## Calculated effective electron mass and band gap of crystals of three elements

This entry collects the effective electron mass and band gap of 8 crystals of three elements. The values are results of PW91 calculations performed with FLEUR. Before these calculations, the structures were relaxed with a different method, r2SCAN. The values of mean atomic mass are taken from the formula of each crystal and were not calculated.

| crystal | structure | electron mass (mₑ) | band gap (eV) | mean atomic mass (u) |
|---|---|---|---|---|
| SrClF | P4/nmm | 0.57 | 5.9 | 47.4 |
| BaClF | P4/nmm | 0.57 | 5.4 | 63.9 |
| Na3LiH4 | Pm-3m | 0.64 | 3.6 | 10.0 |
| CaZrO3 | cubic perovskite | 0.52 | 3.3 | 35.9 |
| BaSrO4 | P4/mmm | 0.59 | 2.6 | 48.2 |
| Sc5In2N7 | C2/m | 0.40 | 0.9 | 39.5 |
| RbNbN2 | R-3m | 0.48 | 0.8 | 51.6 |
| MgZrO3 | cubic perovskite | 0.25 | 0.8 | 32.7 |

The band gap generally increases with the effective electron mass. Where the effective electron mass is larger, the band gap is for the most part larger too. The tendency does not hold for Na3LiH4 and SrClF. With an effective electron mass of 0.64 mₑ, Na3LiH4 lies above SrClF at 0.57 mₑ, yet the band gap of Na3LiH4 is smaller, with 3.6 eV against 5.9 eV. At the upper end of the range in effective electron mass stands Na3LiH4, with 0.64 mₑ. At the lower end stands MgZrO3, with 0.25 mₑ.